Films with (11-20) faces compared by surface energy and work function

The table lists surface energy and work function for 8 films with (11-20) faces. All values were calculated with PBEsol in SIESTA 5.4.2.

```
crystal,crystal structure,film,surface energy (J/m²),work function (eV)
Co3Si2(11-20),P-6m2,5.6 Å,2.291,4.921
Si2GeC(11-20),P3m1,5.2 Å,1.149,4.829
TiNiSi4(11-20),R-3m,7.3 Å,1.718,4.452
FeTe(11-20),NiAs type,6.0 Å,1.018,4.447
Sb(11-20),R-3m,17.3 Å,0.587,4.360
Ag2PdSn(11-20),P3m1,7.7 Å,0.922,4.088
ZrNbCN(11-20),R3m,8.0 Å,3.169,3.056
Ti4AlCdC2(11-20),P-6m2,6.1 Å,2.572,2.962
```

ZrNbCN(11-20) has the highest surface energy in the table, at 3.169 J/m². Sb(11-20) has the lowest surface energy, at 0.587 J/m². Surface energy and work function do not follow each other in any clear way in this set. A mean surface energy of 2.297 J/m² holds for the 3 crystals that contain carbon. The remaining crystals average 1.307 J/m².